## Calculated minimum direct gaps of crystals that contain oxygen

For 9 crystals that contain oxygen, the minimum direct gaps were obtained from rSCAN calculations carried out with VASP, and the results are collected in the following table. All calculations start from geometries that had been relaxed with PBEsol. The mean atomic mass is obtained from the formula, not from the computational results.

\begin{tabular}{lrr}
\hline
crystal & minimum direct gap (eV) & mean atomic mass (u) \\
\hline
TaNO (C2/m) & 2.8 & 70.32 \\
TiSnPb2O6 (P4/mmm) & 2.2 & 67.70 \\
NbAlPb2O6 (P4/mmm) & 1.1 & 63.03 \\
GaInO3 (Cm) & 1.9 & 46.51 \\
Sr2ZrTiO6 (Fm-3m) & 2.9 & 41.03 \\
ZrGe3O8 (Pm) & 4.0 & 36.43 \\
AlGa3O6 (R3) & 4.2 & 33.21 \\
Sc2AlInO6 (P-6m2) & 3.3 & 32.77 \\
SiO2 (I-42d) & 6.4 & 20.03 \\
\hline
\end{tabular}

The minimum direct gap ranges from 1.1 eV for NbAlPb2O6 to 6.4 eV for SiO2. As a rule, those crystals whose minimum direct gap is larger have a mean atomic mass that is lower. Not every pair follows the trend. TaNO, whose minimum direct gap is larger than that of NbAlPb2O6 (2.8 eV versus 1.1 eV), has a mean atomic mass of 70.32 u, which is higher than the 63.03 u found for NbAlPb2O6.